## Table of electron affinity, ionisation energy and band gap for films that contain indium

For 6 films that contain indium, this entry gives electron affinity, ionisation energy and band gap as obtained from r2SCAN+SOC calculations in the unnamed code. Relaxed structures served as input, obtained beforehand with PBE.

| crystal | crystal structure | film | electron affinity (eV) | ionisation energy (eV) | band gap (eV) |
|---|---|---|---|---|---|
| GaInSbP(11-20) | R3m | 6.4 Å | 4.674 | 5.1 | 0.38 |
| InAs(110) | zinc blende | 13.1 Å | 4.331 | 5.1 | 0.75 |
| AlInP2(11-20) | R3m | 8.1 Å | 3.991 | 5.8 | 1.79 |
| In2Te2S(010) | Cm | 4.3 Å | 3.677 | 5.6 | 1.93 |
| ScInN2(110) | P4/mmm | 9.2 Å | 3.650 | 4.0 | 0.30 |
| AlInSbN(11-20) | P3m1 | 3.9 Å | 3.557 | 5.3 | 1.74 |

AlInP2(11-20) shows the highest ionisation energy in the table (5.8 eV), while ScInN2(110) shows the lowest (4.0 eV). The band gap and the ionisation energy mostly rise together in this table. In2Te2S(010) runs against this tendency: its band gap of 1.93 eV is larger than that of AlInP2(11-20) (1.79 eV), yet its ionisation energy, 5.6 eV, is lower than the 5.8 eV of AlInP2(11-20).